# A computational survey of mean nearest-neighbour distance and work function in films that contain magnesium

The table gives the mean nearest-neighbour distance and work function of 11 films that contain magnesium, all of which I computed at the PBEsol level using the unnamed code.

```
crystal            crystal structure                     film  mean nearest-neighbour distance (Å)  work function (eV)
Mg5Zn10Te9O6(100)                  –   11 Å, O at the surface                                 2.19               4.374
MgNi2Sn(110)                 Heusler                    8.6 Å                                 2.57               4.155
MgNb2S4(001)                    Pnnm                    6.7 Å                                 2.41               4.117
MgMnMo2N4(11-20)               P-3m1                    7.1 Å                                 2.02               4.105
Mg2Sc6O(111)                   Fm-3m                    5.2 Å                                 2.39               3.917
MgCo2(10-10)                P6_3/mmc                    8.2 Å                                 2.43               3.814
Li4MgHg2Ge(11-20)                R3m                    6.8 Å                                 2.69               3.810
MgSc(110)                  CsCl type                   15.1 Å                                 3.06               3.810
MgGa5Pt6(110)                      –  10 Å, Mg at the surface                                 2.52               3.756
MgHf2In4(100)                      –  10 Å, Mg at the surface                                 2.96               3.704
MgGeN2(10-10)                   R-3m                    5.1 Å                                 1.85               3.614
```

The work function ranges from 3.614 eV for MgGeN2(10-10) to 4.374 eV for Mg5Zn10Te9O6(100). In these data, knowing the mean nearest-neighbour distance of a crystal says little about its work function.